# Effective hole mass, minimum direct gap and effective electron mass for a set of crystals of space group C2

The following table gives the calculated effective hole mass, minimum direct gap and effective electron mass for each of 10 crystals of space group C2. All values were obtained with PBEsol in VASP 6.6.1.

\begin{tabular}{lrrr}
\hline
crystal & hole mass (mₑ) & minimum direct gap (eV) & electron mass (mₑ) \\
\hline
ZnIn2Te2Se2 & 0.15 & 0.589 & 0.1 \\
MgZn4CdTe6 & 0.21 & 1.225 & 0.1 \\
ZnGe3O7 & 1.56 & 2.199 & 0.3 \\
ZnSi2SnO7 & 1.89 & 3.187 & 0.4 \\
Rb2Ag2SiGeO6 & 1.12 & 1.550 & 0.4 \\
Li6HS2I & 1.14 & 3.632 & 0.5 \\
BaLaBiI8 & 0.81 & 1.264 & 0.5 \\
Li4YSbO6 & 1.68 & 3.769 & 0.6 \\
Hf3Ge3N8 & 0.82 & 1.678 & 0.6 \\
Hf2CO6 & 2.83 & 4.115 & 1.6 \\
\hline
\end{tabular}

A general tendency may be observed here: the larger the minimum direct gap, the larger, as a rule, the effective hole mass. One exception is Li6HS2I. Its minimum direct gap of 3.632 eV exceeds the 2.199 eV of ZnGe3O7, while its effective hole mass, at 1.14 mₑ, is smaller than that of ZnGe3O7, at 1.56 mₑ. Among these crystals, Hf2CO6 has the largest minimum direct gap and ZnIn2Te2Se2 the smallest.